Density of states near the Fermi level, defect formation energy and outward shift of the neighbours for a set of point defects in crystals that contain molybdenum

Below, 9 point defects in crystals that contain molybdenum are listed together with their density of states near the Fermi level, defect formation energy and outward shift of the neighbours. All values were computed in VASP 6.6.1 with PBE.

| crystal | crystal structure | defect | DOS within 0.4 eV of the Fermi level (states/eV per atom) | defect formation energy (eV) | mean outward shift of neighbours (Å) |
|---|---|---|---|---|---|
| Mo3Si | Pm-3n | Mo-on-Si antisite, cell of 32 atoms | 0.594 | 2.790 | 0.033 |
| NbMoN2 | P3m1 | Mo vacancy (site 1 of 2), cell of 31 atoms | 0.374 | 2.232 | 0.050 |
| AlMo6Si | Pm-3 | Al vacancy, cell of 31 atoms | 0.479 | 3.412 | -0.048 |
| Cu2MoSnS6 | R3 | Cu vacancy (3-fold site), cell of 29 atoms | 0.418 | 1.183 | -0.020 |
| W3MoSi7Ge | Amm2 | Mo-on-W antisite (next to 10 Si), cell of 24 atoms | 0.153 | -0.475 | -0.002 |
| HfMoC | P3m1 | Mo vacancy, cell of 26 atoms | 0.600 | 3.822 | 0.074 |
| Ta2WMoN4 | P-6m2 | Ta-on-W antisite, cell of 32 atoms | 0.313 | -1.989 | 0.015 |
| MoSi2C3 | P3m1 | Si-on-C antisite (next to 3 Mo and 1 Si), cell of 24 atoms | 0.340 | 1.624 | 0.336 |
| W2Mo | P-3m1 | Mo-on-W antisite, cell of 27 atoms | 0.538 | -0.017 | -0.002 |

- The highest density of states near the Fermi level in the table belongs to the Mo vacancy in HfMoC (0.600 states/eV per atom), the lowest density of states near the Fermi level to the Mo-on-W antisite in W3MoSi7Ge (0.153 states/eV per atom).
- Density of states near the Fermi level and defect formation energy are positively correlated in this set: crystals whose density of states near the Fermi level is higher mostly have a higher defect formation energy.
- This does not apply to every pair. The Mo-on-W antisite in W2Mo has a higher density of states near the Fermi level than the Mo vacancy in NbMoN2 (0.538 states/eV per atom and 0.374 states/eV per atom) and nevertheless a lower defect formation energy (-0.017 eV and 2.232 eV).
- For the crystals that contain tungsten, 3 in number, the density of states near the Fermi level averages 0.335 states/eV per atom. The others average 0.467 states/eV per atom.

Here the defects are neutral, and the energies are for atoms exchanged with the pure elements.